**Density, lattice parameter a and formation energy of crystals of space group R-3m that contain iodine**

Below are 11 crystals of space group R-3m that contain iodine with their density, lattice parameter a and formation energy, calculated with PBE+D3(BJ) using the unnamed plane-wave code. The mean atomic mass is not a calculated result. It follows from the formula.

```
crystal  density (g/cm³)   a (Å)  formation energy (eV/atom)  mean atomic mass (u)
Y2GeI2              5.28  4.1866                     −1.4599                100.85
LiInI4              5.41  4.2449                     −0.8629                104.89
InCuI4              6.01  4.0864                     −0.5039                114.33
InAgI4              6.04  4.2179                     −0.5496                121.71
AlAuI4              6.53  4.0925                     −0.4272                121.93
MnPbI4              5.83  4.2613                     −0.8278                128.29
ZnPbI4              6.00  4.2225                     −0.8170                130.03
InAuI4              6.76  4.2141                     −0.4562                136.56
CdPbI4              5.96  4.3666                     −0.8944                137.87
HgPbI4              6.55  4.3989                     −0.7289                152.56
PbI2                6.05  4.5532                     −0.9383                153.67
```

By lattice parameter a, PbI2 comes out on top with 4.5532 Å and InCuI4 at the bottom with 4.0864 Å. On the whole, the lattice parameter a and the mean atomic mass rise together, though not in every case. The tendency does not hold for LiInI4 and AlAuI4. With 4.2449 Å, LiInI4 has a larger lattice parameter a than AlAuI4 (4.0925 Å), while its mean atomic mass, 104.89 u, is lower than that of AlAuI4 (121.93 u). In the table, 5 crystals contain lead. Their mean lattice parameter a is 4.3605 Å, compared with 4.1737 Å for the rest.